### Computed volume per atom and minimum optical phonon frequency of crystals with the cubic perovskite structure

The following table holds the volume per atom and minimum optical phonon frequency of 17 crystals with the cubic perovskite structure. All values come from calculations with PBEsol in VASP.

```
crystal  volume per atom (Å³)  min. optical phonon at Γ (cm⁻¹)
CaZrO3                   13.8                          −177.01
ScAgO3                   12.2                          −286.58
KVF3                     13.9                           107.05
LaAuO3                   13.8                          −140.52
NbPbO3                   13.2                            34.74
KSnH3                    15.8                         −1035.20
RbCaF3                   17.5                            52.69
TaPbO3                   13.2                            56.90
CaLiF3                   10.1                           −73.24
CsHgF3                   19.2                            57.65
SrAuH3                   12.0                            84.40
SrPbO3                   15.2                          −111.18
MgHfO3                   13.1                          −251.63
RbAgF3                   16.3                            72.19
TaClF3                   13.1                          −102.83
CaFeH3                    8.3                           217.82
LiCdF3                   16.5                          −227.80
```

For these crystals, knowing the volume per atom tells us little about the minimum optical phonon frequency.

A negative value in the frequency column marks an imaginary mode. Where such a mode appears, the structure does not remain stable in this form.